Table: volume per atom, density and Young's modulus for crystals that contain tantalum

This table lists the volume per atom, density and Young's modulus of 11 crystals that contain tantalum. All values were calculated with PET-MAD-S 1.6 in UPET.

\begin{tabular}{lrrr}
\hline
crystal & volume per atom (Å³) & density (g/cm³) & Young's modulus (GPa) \\
\hline
TaMo5N6 (C2/m) & 10.1 & 10.164 & 399.0 \\
Ta2NbN3 (Imm2) & 10.8 & 12.751 & 512.7 \\
Ta2Nb2CN3 (Cm) & 11.0 & 11.392 & 338.2 \\
TaNbC2 (Pm) & 11.2 & 11.023 & 323.4 \\
Ta4WMoC2N4 (Cm) & 11.4 & 13.190 & 378.5 \\
HfTa2NbC4 (I4/mmm) & 11.4 & 12.419 & 395.8 \\
TaNbN2 (C2) & 11.5 & 10.925 & 425.5 \\
SrTa2NbC6 (Cm) & 12.5 & 8.193 & 142.3 \\
TaW6 (C2/m) & 16.2 & 18.812 & 297.2 \\
TaNbMo2As4 (Pm) & 17.1 & 9.275 & 182.3 \\
Ta7Ir (Pm-3) & 17.5 & 17.341 & 201.3 \\
\hline
\end{tabular}

Now compare volume per atom and Young's modulus. Crystals with a larger volume per atom mostly have a lower Young's modulus. This is a tendency, not a strict rule. Here is a case that breaks the rule. TaNbN2 has a volume per atom of 11.5 Å³, Ta2Nb2CN3 one of 11.0 Å³. So the volume per atom is larger for TaNbN2. Its Young's modulus is 425.5 GPa, though, and that is higher than 338.2 GPa for Ta2Nb2CN3. The volume per atom of Ta2NbN3 is 10.8 Å³. That of Ta2Nb2CN3 is 11.0 Å³, almost the same. The Young's modulus values are 512.7 GPa and 338.2 GPa. These differ clearly. Some of these crystals exist only on paper. Calculations like these do not settle whether they can be made.